## Reading a table of maximum gap near the Fermi level and distance to the site's neighbours for point defects in crystals that contain nitrogen

We calculated the maximum gap near the Fermi level and distance to the site's neighbours of 7 point defects in crystals that contain nitrogen with r2SCAN, running the calculations in VASP 6.6.1. The table gathers the results.

```
crystal	crystal structure	defect	max. gap near the Fermi level (eV)	mean distance to neighbours (Å)
YN	rock salt	12.5% Zr	0.4	2.34
Si3N4	I-43d	6.25% O	4.3	1.82
YSc3AlN5	Cm	Si-doped, cell of 30 atoms	0.5	2.53
BN	zinc blende	Zn-doped, cell of 54 atoms	4.5	1.81
AlN	wurtzite	Se-doped, cell of 48 atoms	4.4	2.32
SiGe5N8	I-4	6.25% S	1.8	2.22
GaInN2	P3m1	S-doped, cell of 36 atoms	0.5	2.44
```

Sort the rows by maximum gap near the Fermi level and the distance to the site's neighbours mostly drops as you go, so a larger maximum gap near the Fermi level usually means a smaller distance to the site's neighbours. Si-doped YSc3AlN5 and YN with 12.5% Zr run against this tendency. Si-doped YSc3AlN5 has the larger maximum gap near the Fermi level of the two (0.5 eV and 0.4 eV), while its distance to the site's neighbours is larger (2.53 Å and 2.34 Å). For maximum gap near the Fermi level, the table runs from 0.4 eV for YN with 12.5% Zr up to 4.5 eV for Zn-doped BN.